The following table gives transverse speeds of sound for 18 crystals that contain tin. The values were obtained from SevenNet-l3i5 calculations performed with SevenNet. The mean atomic mass is not a calculated result but follows directly from the chemical formula.

```
crystal       structure  transverse speed of sound (km/s)  mean atomic mass (u)
CuAuSnBi           P3m1                              1.22                 147.1
SnTe          rock salt                              1.89                 123.2
GeSnPbC            P3m1                              1.37                 102.6
Ni3Pd3Sn2          Pmm2                              1.82                  91.6
SnS           rock salt                              2.09                  75.4
TiSnPb2O6          Pmm2                              1.83                  67.7
Ti2SnPb3O9         P4mm                              1.63                  65.3
HfSnO4             C2/m                              2.52                  60.2
Si5Ge6Sn             Cm                              2.82                  57.9
Hf2SiSnO8          Pmmm                              3.59                  52.6
Sr2ZrSnO6          Pmm2                              3.38                  48.1
Mg2Zn4CdSnO8         P1                              1.99                  41.8
Sc2CdSnO6         P-6m2                              2.38                  41.7
Na6ZnAlSn            Cm                              1.39                  38.8
Si6SnC            P-42m                              3.33                  37.4
Zn2SiSnO6            R3                              3.92                  37.4
Mg2ZnSnO4          Cmmm                              2.53                  37.1
Sc2SiSnO7            Cm                              3.49                  31.7
```

Transverse speed of sound and mean atomic mass broadly run against each other in this set, with a higher transverse speed of sound usually matched by a lower mean atomic mass. The tendency does not hold for SnS and Na6ZnAlSn. Although SnS has a higher transverse speed of sound (2.09 km/s, against 1.39 km/s for Na6ZnAlSn), its mean atomic mass of 75.4 u is higher than the 38.8 u of Na6ZnAlSn. Hf2SiSnO8 and Mg2ZnSnO4 also do not follow the trend. The transverse speed of sound is higher for Hf2SiSnO8 (3.59 km/s) than for Mg2ZnSnO4 (2.53 km/s), while the mean atomic mass of Hf2SiSnO8 (52.6 u) is higher than that of Mg2ZnSnO4 (37.1 u). Averaged over the 5 crystals that contain silicon, the transverse speed of sound is 3.43 km/s. For the remaining crystals the mean is 2.00 km/s.